# Maximum zone-centre phonon frequency without LO shift and formation energy of crystals that contain fluorine

Below, 14 crystals that contain fluorine are listed together with their maximum zone-centre phonon frequency without LO shift and formation energy. All values were obtained from calculations with PET-MAD-S 1.6 in UPET.

```
crystal             max. phonon at Γ, no LO shift (cm⁻¹)  formation energy (eV/atom)
CsReN2F2 (C2/c)                                     1071                      -1.249
LaVN2F2 (Imma)                                       992                      -2.360
Au4N3F3 (C2)                                         639                       0.335
ScCuNF (P3m1)                                        618                      -1.625
LuVN2F2 (P-4m2)                                      609                      -2.087
NaTlGeF6 (F-43m)                                     602                      -2.696
AlSnS2F (P4/mmm)                                     510                      -1.477
K3ScCl4F2 (I4/mmm)                                   487                      -2.627
LuYSe2F2 (R-3m)                                      438                      -3.169
RbMg2TlF6 (P4/mmm)                                   435                      -3.333
SrCdF4 (P4/nmm)                                      393                      -3.377
Ca3NF3 (Pm-3m)                                       378                      -3.125
Sr2CdSe2F2 (P-4m2)                                   312                      -2.731
Sr4Cl5F3 (P-43m)                                     248                      -3.229
```

The formation energy ranges from -3.377 eV/atom for SrCdF4 to 0.335 eV/atom for Au4N3F3. A higher maximum zone-centre phonon frequency without LO shift is in general accompanied by a higher formation energy.

An exception is formed by LaVN2F2 and AlSnS2F: LaVN2F2 has the higher maximum zone-centre phonon frequency without LO shift (992 cm⁻¹ against 510 cm⁻¹), yet its formation energy is lower (-2.360 eV/atom against -1.477 eV/atom). Crystals that contain nitrogen, 6 in number, average -1.685 eV/atom in formation energy, while the remaining crystals average -2.830 eV/atom. These results do not indicate whether every crystal listed can be made, and some of the crystals exist only on paper.